# Calculated ionisation energy, electron affinity and minimum direct gap for films with (10-10) faces

The following table gives calculated values of ionisation energy, electron affinity and minimum direct gap for 6 films with (10-10) faces. All calculations used revPBE and were run in GPAW. All structures had been relaxed with PBE before these calculations were made.

| crystal | crystal structure | film | ionisation energy (eV) | electron affinity (eV) | minimum direct gap (eV) |
|---|---|---|---|---|---|
| CdS(10-10) | wurtzite | 7.3 Å | 5.943 | 4.21 | 1.7 |
| MgCd2Se3(10-10) | P6_3mc | 3.8 Å | 5.593 | 3.32 | 2.3 |
| BeTe(10-10) | wurtzite | 13.8 Å | 5.191 | 2.08 | 3.1 |
| GaP(10-10) | wurtzite | 13.5 Å | 5.134 | 3.65 | 1.6 |
| InP(10-10) | wurtzite | 14.6 Å | 5.078 | 4.15 | 0.9 |
| C(10-10) | P6_3/mmc | 4.4 Å, H-capped | 3.505 | 0.99 | 2.5 |

In general, the larger the electron affinity, the smaller the minimum direct gap, although the trend is not strict. The trend does not hold for every pair. CdS(10-10) has the larger electron affinity (4.21 eV against 3.65 eV), yet its minimum direct gap is larger than that of GaP(10-10) (1.7 eV against 1.6 eV). The electron affinity ranges from 0.99 eV for C(10-10) to 4.21 eV for CdS(10-10).